**Computed electron affinity, band gap and ionisation energy of films that contain aluminium**

The table lists the electron affinity, band gap and ionisation energy of 10 films that contain aluminium, all calculated with revPBE in GPAW 26.7.0. The structures used here come from an earlier relaxation carried out with PBEsol.

| crystal | crystal structure | film | electron affinity (eV) | band gap (eV) | ionisation energy (eV) |
|---|---|---|---|---|---|
| Sc3Al2N5(001) | – | 11 Å, Al at the surface | 4.93 | 0.29 | 5.23 |
| AlGaS3(100) | C2/m | 7.6 Å | 5.22 | 0.93 | 6.15 |
| Al3As2P(010) | Cc | 17.9 Å | 4.37 | 0.98 | 5.35 |
| Al6SbAs5(10-10) | P31m | 18.3 Å | 3.72 | 1.33 | 5.05 |
| AlGaSbP(11-20) | R3m | 4.1 Å | 3.61 | 1.71 | 5.32 |
| Al3SbAsP(010) | Cm | 4.1 Å | 3.45 | 1.87 | 5.32 |
| Al2GaP3(11-20) | P3m1 | 3.9 Å | 3.51 | 2.19 | 5.70 |
| Li3Al2GaO6(100) | C2/m | 8.7 Å | 2.36 | 2.51 | 4.87 |
| Al2SiGeO7(010) | Cm | 11.8 Å | 3.90 | 3.07 | 6.97 |
| AlN(11-20) | wurtzite | 9.4 Å | 2.62 | 3.09 | 5.72 |

The electron affinity ranges from 2.36 eV for Li3Al2GaO6(100) to 5.22 eV for AlGaS3(100). Sorting the table by electron affinity shows the band gap decreasing for the most part. A departure from this is found for Al2SiGeO7(010) and Al3SbAsP(010). Although the electron affinity of Al2SiGeO7(010) is larger (3.90 eV versus 3.45 eV), its band gap is larger (3.07 eV versus 1.87 eV).